Calculated minimum direct gaps for crystals that contain strontium

This page collects 12 crystals that contain strontium together with their minimum direct gaps, which we calculated with PBEsol using FLEUR. Structure relaxation was done separately with r2SCAN before the calculations shown here. The mean atomic mass is included for reference and is fixed by the formula, not by any calculation.

| crystal | minimum direct gap (eV) | mean atomic mass (u) |
|---|---|---|
| Sr2SnPbO6 (I4/m) | 0.90 | 59.7 |
| SrBiAsO6 (P312) | 1.89 | 51.9 |
| SrHfO3 (P4/mbm) | 3.77 | 62.8 |
| SrZrN2 (R-3m) | 0.71 | 51.7 |
| Sr2Cl2O (Cmmm) | 3.73 | 52.4 |
| SrPbTe2 (R-3m) | 1.49 | 137.5 |
| SrZrSnPbO6 (F-43m) | 3.20 | 60.1 |
| BaSrZr2O6 (Imm2) | 3.52 | 50.3 |
| SrO2 (Cmcm) | 2.88 | 39.9 |
| SrGaSnH (P3m1) | 0.49 | 69.3 |
| SrS (rock salt) | 2.85 | 59.8 |
| Sr2ZrSnO6 (P4/mbm) | 2.95 | 48.1 |

The largest minimum direct gap in the table belongs to SrHfO3 (3.77 eV), and the smallest to SrGaSnH (0.49 eV). No clear trend links the mean atomic mass to the minimum direct gap in the data shown here. For the 8 crystals that contain oxygen, the minimum direct gap averages 2.85 eV, whereas the other crystals come to 1.39 eV on average. Sr2SnPbO6 and SrS have nearly the same mean atomic mass, 59.7 u and 59.8 u, yet their minimum direct gap differs clearly, at 0.90 eV and 2.85 eV.